# Calculated gap between filled and empty levels and defect formation energy of point defects in crystals that contain silicon

The following table gives the gap between filled and empty levels and defect formation energy of 14 point defects in crystals that contain silicon, as calculated with r2SCAN in the unnamed code.

| crystal | crystal structure | defect | gap between filled and empty levels (eV) | defect formation energy (eV) |
|---|---|---|---|---|
| In2CdSiAs4 | I-42m | Cd-on-In antisite, cell of 32 atoms | 0.00 | 1.013 |
| K2BaSi4 | Ima2 | K vacancy (10-fold site), cell of 27 atoms | 0.00 | 1.508 |
| Si2Sn | C2/m | Cu interstitial, cell of 37 atoms | 0.00 | 1.529 |
| Tl2HgSiTe4 | I-42m | Si vacancy, cell of 31 atoms | 0.81 | 1.964 |
| Si5GeC4 | I-4 | Ge vacancy, cell of 39 atoms | 0.69 | 2.607 |
| Si2GeO6 | C2 | Cu interstitial, cell of 37 atoms | 0.88 | 3.442 |
| Si9Ge | Cm | Si vacancy (site 2 of 9), cell of 29 atoms | 0.00 | 4.126 |
| SnSiO4 | P-42_1m | O vacancy (next to 2 Si and 1 Sn), cell of 23 atoms | 2.39 | 4.633 |
| Si5GeN8 | Pm | N vacancy (site 5 of 8), cell of 27 atoms | 0.00 | 4.875 |
| Si3SnO8 | C2/m | O vacancy (next to 2 Si and 1 Sn), cell of 47 atoms | 3.90 | 5.059 |
| Ca3SiO5 | R3m | O vacancy (site 2 of 9), cell of 26 atoms | 2.77 | 6.179 |
| LuScSi2O7 | C2 | O vacancy (site 1 of 4), cell of 32 atoms | 3.13 | 6.387 |
| YScSi2O7 | C2 | O vacancy (site 2 of 4), cell of 32 atoms | 3.20 | 6.445 |
| Hf2SiSnO8 | I-4m2 | Hf vacancy (8-fold site), cell of 23 atoms | 1.67 | 18.801 |

- Of the crystals in the table, the Hf vacancy in Hf2SiSnO8 had the highest defect formation energy, at 18.801 eV, and the Cd-on-In antisite in In2CdSiAs4 the lowest, at 1.013 eV.
- A tendency was apparent for the defect formation energy to be higher in crystals whose gap between filled and empty levels was larger.
- A comparison of the Si vacancy in Tl2HgSiTe4 and the N vacancy in Si5GeN8 gave a contrary result: the Si vacancy in Tl2HgSiTe4 had a larger gap between filled and empty levels (0.81 eV, against 0.00 eV for the N vacancy in Si5GeN8), but its defect formation energy was lower (1.964 eV, against 4.875 eV).

The defects were treated as neutral, and their energies referred to atoms exchanged with the pure elements.